**Work function and density of states near the Fermi level for a set of films with (001) faces**

The table below lists the work function and density of states near the Fermi level of 7 films with (001) faces, calculated with revPBE in SIESTA 5.4.2. The crystal structures were relaxed beforehand with a different method, PBEsol.

| crystal | crystal structure | film | work function (eV) | DOS within 0.2 eV of the Fermi level (states/eV per atom) |
|---|---|---|---|---|
| HfCuGe(001) | I4/mmm | 20.0 Å | 2.985 | 0.36 |
| TiSiGe(001) | P2/c | 4.2 Å | 3.473 | 0.46 |
| YSb(001) | rock salt | 9.2 Å | 3.587 | 0.14 |
| Si(001) | I4_1/amd | 16.5 Å | 4.173 | 0.37 |
| NiRuGe2(001) | P2_1 | 9.5 Å | 4.194 | 0.58 |
| Co(001) | fcc | 5.2 Å | 4.312 | 1.43 |
| AuPd2(001) | Cmcm | 7.9 Å | 5.025 | 1.25 |

The density of states near the Fermi level ranges from 0.14 states/eV per atom for YSb(001) to 1.43 states/eV per atom for Co(001). As a rule, a higher density of states near the Fermi level goes with a larger work function in this table, with some exceptions. HfCuGe(001) and YSb(001) go against this. The density of states near the Fermi level of HfCuGe(001) is higher (0.36 states/eV per atom against 0.14 states/eV per atom), but its work function is smaller than that of YSb(001) (2.985 eV against 3.587 eV).